For 9 crystals that contain phosphorus I computed the formation energy, mean nearest-neighbour distance, density and density of states near the Fermi level with PBEsol. The calculations were carried out in Quantum ESPRESSO, and the table summarizes the results.

```json
[
  {"crystal": "TaNb2P3 (P-6m2)", "formation energy (eV/atom)": -1.074, "mean nearest-neighbour distance (Å)": 2.5205, "density (g/cm³)": 8.192, "DOS within 0.2 eV of the Fermi level (states/eV per atom)": 0.2},
  {"crystal": "BaPd2P2 (P4/mmm)", "formation energy (eV/atom)": -0.840, "mean nearest-neighbour distance (Å)": 2.6199, "density (g/cm³)": 6.817, "DOS within 0.2 eV of the Fermi level (states/eV per atom)": 0.3},
  {"crystal": "CrFeAsP (P3m1)", "formation energy (eV/atom)": -0.320, "mean nearest-neighbour distance (Å)": 2.3277, "density (g/cm³)": 6.632, "DOS within 0.2 eV of the Fermi level (states/eV per atom)": 0.6},
  {"crystal": "SnPbPCl (R3m)", "formation energy (eV/atom)": -0.406, "mean nearest-neighbour distance (Å)": 2.8754, "density (g/cm³)": 6.250, "DOS within 0.2 eV of the Fermi level (states/eV per atom)": 0.1},
  {"crystal": "AlSb3As3P (Pm)", "formation energy (eV/atom)": -0.002, "mean nearest-neighbour distance (Å)": 2.6177, "density (g/cm³)": 5.838, "DOS within 0.2 eV of the Fermi level (states/eV per atom)": 0.2},
  {"crystal": "Ga2SbP (P3m1)", "formation energy (eV/atom)": -0.173, "mean nearest-neighbour distance (Å)": 2.4353, "density (g/cm³)": 5.021, "DOS within 0.2 eV of the Fermi level (states/eV per atom)": 0.1},
  {"crystal": "Mn2PCl (R-3m)", "formation energy (eV/atom)": -0.280, "mean nearest-neighbour distance (Å)": 2.3937, "density (g/cm³)": 4.700, "DOS within 0.2 eV of the Fermi level (states/eV per atom)": 0.6},
  {"crystal": "GaSb2AsP2 (P3m1)", "formation energy (eV/atom)": 0.143, "mean nearest-neighbour distance (Å)": 2.5054, "density (g/cm³)": 4.540, "DOS within 0.2 eV of the Fermi level (states/eV per atom)": 0.3},
  {"crystal": "AlSbP2Br2 (P2/m)", "formation energy (eV/atom)": -0.227, "mean nearest-neighbour distance (Å)": 2.4637, "density (g/cm³)": 4.396, "DOS within 0.2 eV of the Fermi level (states/eV per atom)": 0.2}
]
```

Crystals with a higher density tend to have a lower formation energy, although the trend is not strict. I find a departure from this tendency in AlSb3As3P and Mn2PCl. The density is 5.838 g/cm³ for AlSb3As3P and 4.700 g/cm³ for Mn2PCl, so it is higher for AlSb3As3P, yet the formation energy of AlSb3As3P, -0.002 eV/atom, is higher than the -0.280 eV/atom of Mn2PCl. Of the crystals in the table, GaSb2AsP2 has the highest formation energy, 0.143 eV/atom, and TaNb2P3 has the lowest, -1.074 eV/atom.